Crystals that contain niobium: density and mean nearest-neighbour distance

The table lists the density and mean nearest-neighbour distance of 9 crystals that contain niobium, calculated with MACE-MPA-0 in MACE.

```
crystal            density (g/cm³)  mean nearest-neighbour distance (Å)
Hf2Ti2NbC5 (R3m)             8.808                               2.2365
Nb2W5 (C2/m)                15.788                               2.7701
NbV2C3 (P-3m1)               6.510                               2.1153
Nb4AsP3 (C2)                 6.993                               2.5311
TiNbCo4 (R-3m)               8.257                               2.4914
NbCu (CsCl type)             8.531                               2.7045
HfTi2NbO8 (Pm)               5.856                               1.9820
Hf2TaNbSi4 (Pmmm)            9.244                               2.6273
KLaNb2O6 (P4/mmm)            5.661                               2.1913
```

Crystals with a larger mean nearest-neighbour distance tend to have a higher density as well. The tendency does not hold for Nb4AsP3 compared with Hf2Ti2NbC5. Although the mean nearest-neighbour distance of Nb4AsP3 is larger, 2.5311 Å as opposed to 2.2365 Å, its density of 6.993 g/cm³ is lower than the 8.808 g/cm³ of Hf2Ti2NbC5.